## Maximum atomic spin moment and maximum gap near the Fermi level of point defects in crystals that contain oxygen

Below you'll find the maximum atomic spin moment and maximum gap near the Fermi level of 9 point defects in crystals that contain oxygen. Everything was calculated in VASP at the mBEEF level. The geometries come from an earlier relaxation with HSE06.

```
crystal    crystal structure                      defect  max. spin moment of an atom (μB)  max. gap near the Fermi level (eV)
MgVO3                   Cmcm   S-doped, cell of 40 atoms                              1.16                                1.25
Al2O3                   R-3c  Ag-doped, cell of 70 atoms                              0.81                                4.73
SrLu2O4                 Cmcm  In-doped, cell of 28 atoms                              0.43                                1.60
LuVO4               I4_1/amd                     12.5% P                              0.36                                0.82
BiFeO3                   R3c   P-doped, cell of 40 atoms                              4.00                                1.70
GeO2                  P3_121  Fe-doped, cell of 27 atoms                              3.22                                1.14
Na3InP2O8               C2/m  Sn-doped, cell of 56 atoms                              0.68                                2.75
Si2N2O                Cmc2_1  Au-doped, cell of 40 atoms                              0.28                                3.70
Nb2O5                   C2/c  Zr-doped, cell of 28 atoms                              0.64                                2.39
```

If you try to line up maximum atomic spin moment against maximum gap near the Fermi level here, no pattern really shows up. The range of maximum gap near the Fermi level runs from 0.82 eV for LuVO4 with 12.5% P up to 4.73 eV for Ag-doped Al2O3.